I ran PBEsol calculations in the unnamed plane-wave code for 10 point defects in crystals that contain silicon, and the table below gives the density of states near the Fermi level and maximum shift of a host atom that came out of them.

<table>
<tr><th>crystal</th><th>crystal structure</th><th>defect</th><th>DOS within 0.4 eV of the Fermi level (states/eV per atom)</th><th>max. shift of a host atom (Å)</th></tr>
<tr><td>ThCr2Si2</td><td>I4/mmm</td><td>Th interstitial, cell of 26 atoms</td><td>0.9</td><td>0.88</td></tr>
<tr><td>ZrCo2Si2</td><td>I4/mmm</td><td>Co-on-Si antisite, cell of 25 atoms</td><td>0.6</td><td>0.06</td></tr>
<tr><td>Ti3NbSi4</td><td>Pmmm</td><td>Ti vacancy (next to 8 Si and 4 Ti), cell of 31 atoms</td><td>0.6</td><td>0.12</td></tr>
<tr><td>LaSi2</td><td>I4_1/amd</td><td>Si vacancy, cell of 29 atoms</td><td>0.5</td><td>0.15</td></tr>
<tr><td>WSiC2</td><td>R3m</td><td>Si-on-C antisite (4-fold site), cell of 28 atoms</td><td>0.4</td><td>0.73</td></tr>
<tr><td>ZrTiSiGe</td><td>Pm</td><td>Si-on-Ge antisite (next to 2 Si, 5 Ti and 2 Zr), cell of 32 atoms</td><td>0.4</td><td>0.05</td></tr>
<tr><td>TaNb2SiC4</td><td>P3m1</td><td>Ta-on-Si antisite, cell of 32 atoms</td><td>0.4</td><td>0.15</td></tr>
<tr><td>AgIrSi2</td><td>Pmn2_1</td><td>Ir vacancy, cell of 31 atoms</td><td>0.3</td><td>0.32</td></tr>
<tr><td>TaSi2C3</td><td>P3m1</td><td>Ta-on-Si antisite (site 4 of 4), cell of 48 atoms</td><td>0.2</td><td>0.13</td></tr>
<tr><td>WSiGe</td><td>Cm</td><td>W vacancy (next to 8 Ge and 2 Si), cell of 35 atoms</td><td>0.2</td><td>0.11</td></tr>
</table>

The maximum shift of a host atom and the density of states near the Fermi level do not seem to be connected in any obvious way here.